Calculated band gap and lattice parameter c of crystals of space group I-4m2 that contain oxygen

Calculated values of band gap and lattice parameter c follow for 8 crystals of space group I-4m2 that contain oxygen. Method: PW91. Program: SIESTA 5.4.2.

```
crystal    band gap (eV)   c (Å)
LiCr4SbO8           1.04   8.475
ZrTiO4              2.18  10.274
VAlO4               0.52   9.138
LiCr4AsO8           0.99   8.363
MnCoCu2O4           0.00   9.169
Li2NiAuO4           0.00   8.550
LiCr4BiO8           1.30   8.546
Li2MnCoO4           0.00   8.342
```

- At the top of the range in lattice parameter c stands ZrTiO4, with 10.274 Å. At the bottom stands Li2MnCoO4, with 8.342 Å.
- The band gap and the lattice parameter c appear unrelated across this table.
- Mean lattice parameter c: 8.455 Å for the 5 crystals that contain lithium, 9.527 Å for the rest.